Survey of density of states near the Fermi level and work function across films with (10-10) faces

Listed below are the density of states near the Fermi level and work function of 10 films with (10-10) faces, as obtained from calculations at the PBEsol level with SIESTA. Structural relaxation was carried out beforehand with a different method, r2SCAN.

```
crystal	crystal structure	film	DOS within 0.2 eV of the Fermi level (states/eV per atom)	work function (eV)
PtAs(10-10)	NiAs type	13.4 Å	0.5	4.8
PtTe(10-10)	NiAs type	3.7 Å	0.4	4.7
ZnGaAu(10-10)	P-62m	12.5 Å	0.4	4.4
TiMoN2(10-10)	P-3m1	7.4 Å	0.6	4.1
TiGaNi(10-10)	P-62m	17.4 Å	0.7	3.9
HfAl2(10-10)	P6_3/mmc	4.5 Å	0.8	3.6
ZrHfSn(10-10)	P-62m	13.3 Å	0.9	3.5
Mg2Pb(10-10)	CdI2 type	5.9 Å	0.4	3.1
YGaPt(10-10)	P-62m	12.6 Å	0.7	3.0
ZrO(10-10)	P-62m	16.7 Å	0.4	2.9
```

No clear relation between density of states near the Fermi level and work function is apparent in this table. Of all entries, PtAs(10-10) has the largest work function and ZrO(10-10) the smallest work function, at 4.8 eV and 2.9 eV respectively.